**Crystals of four elements, calculated elastic constant C44, density and elastic constant C12**

For 8 crystals of four elements, the elastic constant C44, density and elastic constant C12 were computed at the PBE level in the unnamed plane-wave code and are listed here.

| crystal | C44 (GPa) | density (g/cm³) | C12 (GPa) |
|---|---|---|---|
| RbKCu2O3 (R-3m) | 1.62 | 2.795 | 59 |
| NaLiSc2Te4 (P4/mmm) | 19.66 | 4.920 | 17 |
| KLaZr2O6 (Fm-3m) | 67.76 | 5.256 | 78 |
| Li4CuAgSb2 (R3m) | 23.11 | 5.353 | 30 |
| GaInAs2N4 (P3m1) | 51.92 | 5.687 | 131 |
| CaAg2IN (P4/mmm) | 24.48 | 6.340 | 59 |
| TiZn2Ni2Au (P4mm) | 71.76 | 9.829 | 147 |
| Nb2CrWN2 (P4mm) | 131.14 | 10.452 | 225 |

The density ranged from 2.795 g/cm³ for RbKCu2O3 to 10.452 g/cm³ for Nb2CrWN2. Crystals with a higher density mostly had a higher elastic constant C44 as well, though not in every case. The trend did not hold for CaAg2IN and KLaZr2O6: CaAg2IN had the higher density (6.340 g/cm³, against 5.256 g/cm³ for KLaZr2O6), but its elastic constant C44, 24.48 GPa, was lower than that of KLaZr2O6, 67.76 GPa.